Results for point defects in crystals that contain zirconium: density of states near the Fermi level and distance to the site's neighbours

For this report I calculated the density of states near the Fermi level and distance to the site's neighbours of 11 point defects in crystals that contain zirconium with r2SCAN, using VASP 6.6.1, and the results are collected in the table.

```
crystal      crystal structure                      defect  DOS within 0.4 eV of the Fermi level (states/eV per atom)  mean distance to neighbours (Å)
ZrH                   P4_2/mmc                      25% Hf                                                       0.47                            2.012
Zr2NbCN2                  Imm2                       25% O                                                       0.39                            2.390
Zr3W3C5                     Cm                    11.1% Hf                                                       0.35                            2.257
Zr                         hcp                    4.17% Hf                                                       0.93                            3.201
Zr2CN                       Pm                      25% Cl                                                       0.32                            2.602
ZrAl2                 P6_3/mmc  Si-doped, cell of 36 atoms                                                       0.33                            2.644
Zr3HfN4                   Cmmm                     12.5% P                                                       0.29                            2.481
Zr3HfCN3                  I4mm                     16.7% O                                                       0.27                            2.380
ZrAl3                   I4/mmm                    12.5% Ta                                                       0.26                            2.862
ZrPt2Te3Se3                  –             16.7% Sb, sheet                                                       0.21                            2.783
ZrWN2                      P-6                    11.1% Bi                                                       0.15                            2.318
```

I found the highest density of states near the Fermi level for Zr with 4.17% Hf, at 0.93 states/eV per atom, while the lowest belongs to ZrWN2 with 11.1% Bi, at 0.15 states/eV per atom. I also checked whether the density of states near the Fermi level depends on the distance to the site's neighbours, but the values in the table show no clear link.